Computed defect formation energy, maximum shift of a host atom and maximum gap near the Fermi level of point defects in crystals that contain oxygen

This table holds 20 point defects in crystals that contain oxygen. Its columns give the defect formation energy, maximum shift of a host atom and maximum gap near the Fermi level. All values came from PBEsol calculations in the unnamed plane-wave code.

```
crystal     crystal structure                                                                     defect  defect formation energy (eV)  max. shift of a host atom (Å)  max. gap near the Fermi level (eV)
BaSrTi2O6                 R3m                                 Ti vacancy (site 1 of 2), cell of 29 atoms                          15.1                          0.358                               1.190
Li3TaO4                Pmn2_1                                        Li-on-Ta antisite, cell of 32 atoms                          13.2                          0.717                               3.360
La2LuYO6                   Pm                                 La vacancy (site 1 of 2), cell of 29 atoms                          12.0                          0.762                               3.640
Cd2SnO4                  Pbam                                               Sn vacancy, cell of 27 atoms                          11.0                          0.316                               0.491
AlGa3O6                    R3                                 Ga vacancy (site 3 of 3), cell of 39 atoms                           9.3                          0.204                               3.221
MgCdSiSnO6                 R3                                               Mg vacancy, cell of 69 atoms                           8.2                          0.196                               2.374
ZrO2                   Pca2_1                                           O interstitial, cell of 25 atoms                           6.8                          0.631                               3.431
CaSeO4                 I4_1/a                                               Se vacancy, cell of 23 atoms                           6.3                          1.247                               1.355
TiZnO3                    R-3                                               Zn vacancy, cell of 39 atoms                           5.8                          0.155                               3.039
Sc2AlGaO6                  R3                                  O vacancy (site 2 of 2), cell of 39 atoms                           5.5                          0.546                               2.681
ScTaPb2O6                Amm2                                 O vacancy (next to 1 Ta), cell of 29 atoms                           5.4                          0.583                               1.449
AlPO4                     I-4  Al-on-P antisite, −1% biaxial strain in the (001) plane, cell of 30 atoms                           4.9                          0.279                               5.227
GaInCu2O4                C2/m                                               In vacancy, cell of 31 atoms                           4.8                          0.227                               0.880
LaScFeBiO6                 R3                                  O vacancy (4-fold site), cell of 29 atoms                           4.1                          1.310                               0.325
Al2O3                     R3m                                 Al vacancy (5-fold site), cell of 34 atoms                           3.9                          0.225                               3.760
SiGeO4                     C2                                  O vacancy (site 3 of 5), cell of 35 atoms                           3.8                          0.722                               3.973
Na7Al3O8                  P-1                                 Na vacancy (site 7 of 7), cell of 35 atoms                           3.4                          0.281                               3.051
Li6PBrO5                F-43m                                          Li interstitial, cell of 53 atoms                           3.0                          0.129                               5.130
ScZrTaO6               P4_2nm                                        Zr-on-Ta antisite, cell of 36 atoms                           1.1                          0.106                               3.479
GaInO3                     Cm                          Ga-on-In antisite (6-fold site), cell of 30 atoms                          -0.7                          0.272                               1.256
```

The Al-on-P antisite in AlPO4 had the largest maximum gap near the Fermi level in the table, 5.227 eV. The O vacancy in LaScFeBiO6 had the smallest, 0.325 eV. In these crystals, the maximum shift of a host atom did not follow the maximum gap near the Fermi level in any clear way. By maximum gap near the Fermi level, the O interstitial in ZrO2 and the Zr-on-Ta antisite in ScZrTaO6 were almost twins, with 3.431 eV and 3.479 eV. By maximum shift of a host atom they were not, with 0.631 Å and 0.106 Å. The defect energies were for neutral defects, with atoms exchanged with the pure elements.